Computed band gap and volume per atom of crystals that contain oxygen

Calculations with BLYP+D4 in the unnamed plane-wave code gave band gap and volume per atom for 8 crystals that contain oxygen. The table collects the results.

```
crystal	structure	band gap (eV)	volume per atom (Å³)
SiO2	rutile	5.46	7.9
SrBiSbO6	P312	1.50	15.4
SrSb2O6	P-31m	2.75	14.7
SiO2	P1	5.75	17.1
LaAlO3	cubic perovskite	3.72	11.0
SiO2	I4_1/amd	6.20	8.6
SrBi2O6	P-31m	1.04	16.2
SiO2	C2	5.75	17.1
```

In this table the volume per atom and the band gap show no clear relation.